The numbers in this table are calculated, not measured: mean nearest-neighbour distance, band gap and formation energy for 12 crystals of space group R3m, from r2SCAN+D4 runs in the unnamed code.

| crystal | mean nearest-neighbour distance (Å) | band gap (eV) | formation energy (eV/atom) |
|---|---|---|---|
| Cu3AsSeS3 | 2.2760 | 0.0 | -0.2846 |
| Zn5SeS4 | 2.3333 | 2.2 | -0.9932 |
| Ga5As2P3 | 2.3681 | 1.6 | -0.4852 |
| Ga2AsP | 2.3749 | 1.5 | -0.4772 |
| Al2AsP | 2.3873 | 1.7 | -0.6673 |
| Al3In2As3P2 | 2.4546 | 1.2 | -0.5101 |
| In2AsP | 2.5726 | 0.5 | -0.3675 |
| RbLiBrF | 2.6334 | 4.9 | -2.3042 |
| Ga4CdBi4S | 2.6343 | 0.0 | -0.1457 |
| Li4CuAgSb2 | 2.7395 | 0.7 | -0.4751 |
| AgSbSeS | 2.7762 | 0.2 | -0.2404 |
| AgBiAsI | 2.8865 | 0.3 | -0.1987 |

There is a general tendency for a higher formation energy to come with a smaller band gap. AgBiAsI and Cu3AsSeS3 don't fit this. The formation energy of AgBiAsI is higher (-0.1987 eV/atom vs. -0.2846 eV/atom), but its band gap of 0.3 eV is larger than the 0.0 eV of Cu3AsSeS3. In the series Al2AsP -0.6673 eV/atom, Ga2AsP -0.4772 eV/atom, In2AsP -0.3675 eV/atom, one element moves down its group and the formation energy increases at every step.